Computed lattice parameter c, volume per atom and formation energy for crystals of space group P2_1/c that contain bismuth

The following 8 crystals of space group P2_1/c that contain bismuth are shown with lattice parameter c, volume per atom and formation energy. The calculations used PBE and were run in VASP.

| crystal | c (Å) | volume per atom (Å³) | formation energy (eV/atom) |
|---|---|---|---|
| CoAgBi4 | 6.659 | 26.41 | 0.14 |
| FeBiSb | 6.790 | 22.33 | 0.12 |
| CoBiSb | 6.721 | 21.89 | -0.04 |
| FeBiP | 6.248 | 18.22 | -0.12 |
| PdBi | 5.756 | 21.93 | -0.29 |
| Ba2Bi2O5 | 6.380 | 19.73 | -1.94 |
| Sr2Bi2O5 | 6.408 | 17.96 | -1.96 |
| Ca2Bi2O5 | 6.346 | 16.70 | -1.98 |

CoAgBi4 has the largest volume per atom in the table, 26.41 Å³. Ca2Bi2O5 has the smallest volume per atom, 16.70 Å³. Where the volume per atom is larger, the formation energy is mostly higher as well. One exception is PdBi against CoBiSb. PdBi has the larger volume per atom (21.93 Å³ against 21.89 Å³), but its formation energy is lower: -0.29 eV/atom against -0.04 eV/atom. The table can be split by whether the crystals contain oxygen. The 3 that do have a mean volume per atom of 18.13 Å³. The others have a mean of 22.16 Å³. Compare FeBiP and Sr2Bi2O5. Their volume per atom is almost equal (18.22 Å³ and 17.96 Å³), but their formation energy is not (-0.12 eV/atom and -1.96 eV/atom).